### Computed maximum atomic spin moment and density of states near the Fermi level of iron-doped crystals

We calculated the maximum atomic spin moment and density of states near the Fermi level of 6 iron-doped crystals with PBE, using VASP, and collected the results in the table below. The crystal structures used here had been relaxed beforehand with PBEsol.

| crystal | crystal structure | defect | max. spin moment of an atom (μB) | DOS within 0.4 eV of the Fermi level (states/eV per atom) |
|---|---|---|---|---|
| Li3Al2 | R-3m | Fe-doped, +1% biaxial strain in the (0001) plane, cell of 35 atoms | 2.3 | 0.3 |
| NbCrMo2N4 | P-6m2 | Fe-doped, cell of 32 atoms | 3.0 | 0.4 |
| VSiC2 | R3m | Fe-doped, cell of 28 atoms | 2.0 | 0.5 |
| MnGaCo2 | Heusler | Fe-doped, cell of 32 atoms | 2.7 | 0.6 |
| Co | hcp | Fe-doped, cell of 36 atoms | 2.5 | 1.0 |
| NbCo4W | F-43m | Fe-doped, cell of 24 atoms | 2.5 | 1.5 |

We see no clear link between the maximum atomic spin moment and the density of states near the Fermi level for these crystals. For the density of states near the Fermi level, the range runs from 0.3 states/eV per atom for Fe-doped Li3Al2 up to 1.5 states/eV per atom for Fe-doped NbCo4W. The mean density of states near the Fermi level is 1.0 states/eV per atom for the group of 3 crystals that contain cobalt, against 0.4 states/eV per atom outside that group.